### Computed formation energy, effective electron mass and effective hole mass of crystals of space group Pmm2 that contain selenium

Calculated formation energy, effective electron mass and effective hole mass for 14 crystals of space group Pmm2 that contain selenium are given in the table. The calculations used PBE as implemented in GPAW. Note that the mean atomic mass column comes from the chemical formula, not from the calculations.

<table>
<tr><th>crystal</th><th>formation energy (eV/atom)</th><th>electron mass (mₑ)</th><th>hole mass (mₑ)</th><th>mean atomic mass (u)</th></tr>
<tr><td>MgMnSeS</td><td>−0.8824</td><td>1.6</td><td>0.46</td><td>48</td></tr>
<tr><td>MgZnSeS</td><td>−1.0361</td><td>0.2</td><td>0.43</td><td>50</td></tr>
<tr><td>BaTiH2Se2</td><td>−0.8489</td><td>0.7</td><td>0.37</td><td>58</td></tr>
<tr><td>MgCdSeS</td><td>−0.9875</td><td>0.2</td><td>0.41</td><td>62</td></tr>
<tr><td>MgZn2Se3</td><td>−0.8828</td><td>0.1</td><td>0.31</td><td>65</td></tr>
<tr><td>CaCdSeS</td><td>−1.2127</td><td>0.2</td><td>2.16</td><td>66</td></tr>
<tr><td>ZnCdSeS</td><td>−0.6845</td><td>0.1</td><td>0.24</td><td>72</td></tr>
<tr><td>Mg2Cd2Te3Se</td><td>−0.7280</td><td>0.1</td><td>0.31</td><td>92</td></tr>
<tr><td>MgZnCd2Te3Se</td><td>−0.6115</td><td>0.1</td><td>0.25</td><td>97</td></tr>
<tr><td>Zn2Cd2Te3Se</td><td>−0.4945</td><td>0.1</td><td>0.15</td><td>102</td></tr>
<tr><td>Cd8Te6SeS</td><td>−0.4940</td><td>0.1</td><td>0.22</td><td>111</td></tr>
<tr><td>Pb2SeS</td><td>−0.5444</td><td>0.1</td><td>0.12</td><td>131</td></tr>
<tr><td>CdPbTeSe</td><td>−0.3841</td><td>0.3</td><td>0.56</td><td>132</td></tr>
<tr><td>GePb3Te2SeS</td><td>−0.3655</td><td>0.1</td><td>0.16</td><td>133</td></tr>
</table>

The effective hole mass ranges from 0.12 mₑ for Pb2SeS to 2.16 mₑ for CaCdSeS. As a rule, though not without exceptions, a larger effective hole mass goes together with a larger effective electron mass in this table. Compare CaCdSeS with BaTiH2Se2. The effective hole mass is 2.16 mₑ for CaCdSeS and 0.37 mₑ for BaTiH2Se2, so it is larger for CaCdSeS, yet the effective electron mass of CaCdSeS, 0.2 mₑ, is smaller than the 0.7 mₑ of BaTiH2Se2.